# Computed density of states near the Fermi level and Fermi velocity of selected crystals of two elements

Listed are 9 crystals of two elements with their density of states near the Fermi level and Fermi velocity, as calculated by optB88-vdW in VASP. The crystal structures had been relaxed beforehand with PBEsol.

\begin{tabular}{lrrr}
\hline
crystal & structure & DOS within 0.2 eV of the Fermi level (states/eV per atom) & mean Fermi velocity (×10⁵ m/s) \\
\hline
YB2 & P6/mmm & 0.312 & 6.090 \\
TeSe & wurtzite & 0.382 & 3.238 \\
In3Cu & Cu3Au type & 0.429 & 13.161 \\
GeSb & rock salt & 0.489 & 14.427 \\
CoAg & P3m1 & 0.619 & 4.514 \\
TaMo & Cmmm & 0.657 & 7.098 \\
YO & zinc blende & 0.759 & 3.900 \\
IrRu2 & CdI2 type & 0.925 & 6.058 \\
MnSi & CsCl type & 0.971 & 3.992 \\
\hline
\end{tabular}

At the ends of the range of the density of states near the Fermi level stand MnSi (0.971 states/eV per atom) and YB2 (0.312 states/eV per atom). A clear connection between the Fermi velocity and the density of states near the Fermi level is not apparent in these data. Although the Fermi velocity is almost equal for YB2 and IrRu2 (6.090 ×10⁵ m/s against 6.058 ×10⁵ m/s), the density of states near the Fermi level differs clearly, at 0.312 states/eV per atom and 0.925 states/eV per atom.